### Results for crystals that contain germanium, band gap, effective hole mass and minimum optical phonon frequency

Below are 15 crystals that contain germanium with their band gap, effective hole mass and minimum optical phonon frequency. The values were calculated with PBEsol, using VASP 6.6.1.

| crystal | structure | band gap (eV) | hole mass (mₑ) | min. optical phonon at Γ (cm⁻¹) |
|---|---|---|---|---|
| SiGe2SnO8 | P2/m | 1.72 | 1.40 | 142 |
| HfSi2GeO8 | Pmmm | 1.75 | 1.80 | 91 |
| SrMgGe | half-Heusler | 0.83 | 1.91 | 169 |
| GeCS4 | I-4 | 1.61 | 0.46 | 112 |
| ZrGe2SnO6 | R3m | 2.20 | 2.00 | 83 |
| Si2GePbO8 | C2/m | 1.29 | 1.38 | 103 |
| Si3Ge | Pmn2_1 | 0.44 | 0.19 | 96 |
| Hf4PdPt3Ge4 | P-43m | 0.91 | 0.36 | 97 |
| HfGeO4 | I-4m2 | 3.03 | 3.71 | 142 |
| SiGeO4 | I4_1/amd | 2.14 | 1.47 | -133 |
| ZrTiGe2O6 | I4mm | 1.48 | 0.64 | -186 |
| AlGeP | P3m1 | 0.62 | 0.16 | 68 |
| MgGeAsN | P3m1 | 0.86 | 0.18 | 123 |
| GeC3O8 | C2 | 4.20 | 2.04 | 144 |
| Sr2Ge | Pnma | 0.30 | 0.19 | 52 |

The effective hole mass ranges from 0.16 mₑ for AlGeP to 3.71 mₑ for HfGeO4. Crystals with a larger band gap mostly have a larger effective hole mass as well, though not without exceptions. Compare GeCS4 with SrMgGe: band gap 1.61 eV against 0.83 eV, effective hole mass 0.46 mₑ against 1.91 mₑ. The band gap of GeCS4 is larger, and still its effective hole mass is smaller. The mean effective hole mass is 1.80 mₑ for the 8 crystals that contain oxygen and 0.49 mₑ for the remainder. If you see a negative number among the phonon frequencies, that is an imaginary frequency, so the structure would not be stable in this form.